## Results for crystals of two elements: mean nearest-neighbour distance and density

Calculated mean nearest-neighbour distance and density are given for 15 crystals of two elements. The calculations used LDA and were run in SIESTA. The mean atomic mass requires no calculation beyond the formula of each crystal.

\begin{tabular}{lrrr}
\hline
crystal & mean nearest-neighbour distance (Å) & density (g/cm³) & mean atomic mass (u) \\
\hline
Si7Ge (R3m) & 2.35 & 2.76 & 33.65 \\
BS (wurtzite) & 1.90 & 3.11 & 21.44 \\
ZrS2 (CdI2 type) & 2.53 & 4.15 & 51.78 \\
WS3 (P6/mmm) & 2.31 & 4.33 & 70.00 \\
CuCl (zinc blende) & 2.27 & 4.55 & 49.50 \\
Zr4H5 (P-42m) & 2.03 & 6.03 & 41.10 \\
MoTe2 (P2\_1/m) & 2.73 & 7.93 & 117.05 \\
HfF2 (I4/mmm) & 2.26 & 10.31 & 72.16 \\
TaGe (Cmmm) & 2.58 & 11.43 & 126.79 \\
HfSe (WC type) & 2.68 & 11.59 & 128.73 \\
PtW2 (fluorite) & 2.59 & 17.43 & 187.59 \\
Au3Pd (Cu3Au type) & 2.83 & 18.07 & 174.33 \\
W6Mo (C2/m) & 2.71 & 18.43 & 171.28 \\
TaW (Amm2) & 2.72 & 18.70 & 182.39 \\
AuW (CsCl type) & 2.75 & 19.69 & 190.41 \\
\hline
\end{tabular}

In general, the density is higher where the mean atomic mass is higher. The relation is a tendency, not a rule. The tendency does not hold for ZrS2 compared with Zr4H5. With a higher mean atomic mass (51.78 u, against 41.10 u for Zr4H5), ZrS2 has a lower density, 4.15 g/cm³ against 6.03 g/cm³. ZrS2 is the less dense of the two although its atoms are heavier than those of Zr4H5. The reason is its larger volume per atom, 20.726 Å³ against 11.310 Å³. Since density is mean atomic mass divided by volume per atom, this accounts for the difference. Another case: with mean atomic mass values of 187.59 u for PtW2 and 171.28 u for W6Mo, PtW2 has the higher mean atomic mass, while its density of 17.43 g/cm³ is lower than the value of 18.43 g/cm³ found for W6Mo. The volume per atom of PtW2 is 17.873 Å³, against 15.432 Å³ for W6Mo. This outweighs the heavier atoms of PtW2, so PtW2 is the less dense of the two, density being mean atomic mass over volume per atom. Averaged over the 3 crystals that contain sulfur, the density is 3.86 g/cm³, against 12.24 g/cm³ for the remaining crystals. The density ranges from 2.76 g/cm³ for Si7Ge to 19.69 g/cm³ for AuW.